**Results for crystals of space group P4/mmm that contain oxygen: effective hole mass, volume per atom, minimum direct gap and effective electron mass**

Calculated values of effective hole mass, volume per atom, minimum direct gap and effective electron mass follow for 8 crystals of space group P4/mmm that contain oxygen. Method: LAK. Program: VASP.

```
crystal    hole mass (mₑ)  volume per atom (Å³)  minimum direct gap (eV)  electron mass (mₑ)
BaHfAl2O6            2.10                 10.60                     3.06                0.62
BaTiAl2O6            2.02                 10.48                     1.06                1.12
BaZrAl2O6            1.96                 10.70                     2.56                0.70
ZrGe2SnO6            1.65                 13.83                     1.96                0.33
LiGaO2               1.30                  8.53                     1.99                0.21
CaHfAl2O6            0.85                  9.77                     3.44                0.63
LuYAl2O6             0.77                 10.04                     4.28                0.48
BaHf2SnO6            0.57                 14.49                     3.52                0.68
```

BaHfAl2O6 has the largest effective hole mass in the table, at 2.10 mₑ. BaHf2SnO6 has the smallest, at 0.57 mₑ. Crystals with a larger minimum direct gap mostly have a smaller effective hole mass. An exception: BaHfAl2O6 has a larger minimum direct gap than ZrGe2SnO6 (3.06 eV, 1.96 eV), but a larger effective hole mass (2.10 mₑ, 1.65 mₑ). Going down the group, with all else fixed, the effective hole mass changes direction: BaTiAl2O6 2.02 mₑ, BaZrAl2O6 1.96 mₑ, BaHfAl2O6 2.10 mₑ.